The table below collects the bulk modulus, shear modulus and formation energy for 11 crystals that contain niobium. Every value comes from a PET-OMat-S calculation carried out in UPET.

| crystal | structure | bulk modulus (GPa) | shear modulus (GPa) | formation energy (eV/atom) |
|---|---|---|---|---|
| TiNbMo2 | C2/m | 187.55 | 42 | -0.0578 |
| Nb6SiPb | Pm-3 | 151.26 | 55 | -0.0949 |
| Nb5CrGa2 | P-4m2 | 142.44 | 47 | -0.1031 |
| NbWSi4 | F222 | 186.89 | 118 | -0.3946 |
| TiNbAl6 | C2/m | 114.69 | 86 | -0.4083 |
| Nb5Te2S2 | C2/m | 105.70 | 60 | -0.6421 |
| Ta5NbB4 | P4/m | 257.40 | 166 | -0.6568 |
| Nb3CN2 | Amm2 | 271.54 | 148 | -0.7831 |
| Li4LaNbN4 | P2/m | 95.79 | 77 | -0.8582 |
| Nb4AsP3 | Pmm2 | 176.31 | 100 | -0.9007 |
| TaNbN2 | C2 | 331.78 | 215 | -1.1246 |

- As a rule, though not without exceptions, the crystals whose formation energy is higher are those whose shear modulus is lower.
- Set against Li4LaNbN4, NbWSi4 breaks the pattern: with -0.3946 eV/atom its formation energy is higher than the -0.8582 eV/atom of Li4LaNbN4, but with 118 GPa its shear modulus is higher than the 77 GPa of Li4LaNbN4.
- Another case of this kind involves Ta5NbB4 and Nb4AsP3. With -0.6568 eV/atom, the formation energy of Ta5NbB4 is higher than the -0.9007 eV/atom found for Nb4AsP3, and yet the shear modulus of Ta5NbB4 (166 GPa) is higher than that of Nb4AsP3 (100 GPa).